**Results for point defects in crystals that contain germanium: substitution energy and maximum gap near the Fermi level**

We calculated the substitution energy and maximum gap near the Fermi level of 12 point defects in crystals that contain germanium with r2SCAN, using the unnamed code. The results are collected in the table.

| crystal | crystal structure | defect | substitution energy (eV) | max. gap near the Fermi level (eV) |
|---|---|---|---|---|
| Mg2TiGeO6 | R3 | Si-doped, cell of 40 atoms | −3.0 | 3.78 |
| Si2GeO6 | C2 | Ag-doped, cell of 36 atoms | 9.1 | 3.68 |
| Zr3GeO8 | Cmmm | Sb-doped, cell of 48 atoms | 7.4 | 2.30 |
| Ge3N4 | P6_3/m | Cu-doped, cell of 42 atoms | 4.8 | 1.79 |
| Si5Ge6Sn | C2 | Sb-doped, cell of 48 atoms | 0.7 | 0.73 |
| Si3Ge | P2/m | B-doped, cell of 32 atoms | 0.9 | 0.59 |
| SiGe9 | I-4 | Sn-doped, cell of 40 atoms | 0.3 | 0.49 |
| Ge2SnTe2Se | Cm | Ga-doped, cell of 24 atoms | −0.2 | 0.36 |
| Si7Ge | Pm | As-doped, cell of 32 atoms | 0.5 | 0.36 |
| Ge3As4 | P31c | O-doped, cell of 28 atoms | −0.7 | 0.30 |
| SiGe6 | R-3m | Bi-doped, cell of 42 atoms | 1.6 | 0.28 |
| Si5Ge4Sn | Imm2 | C-doped, cell of 50 atoms | 2.2 | 0.28 |

Ag-doped Si2GeO6 came out with the highest substitution energy, 9.1 eV, while Si-doped Mg2TiGeO6 had the lowest substitution energy, −3.0 eV. In this table, the maximum gap near the Fermi level and the substitution energy showed no clear relation to each other. We split the table into the 3 crystals that contain oxygen and the rest. Their mean substitution energies were 4.5 eV and 1.1 eV.

We considered neutral defects only, with energies given for exchange of atoms with the pure elements.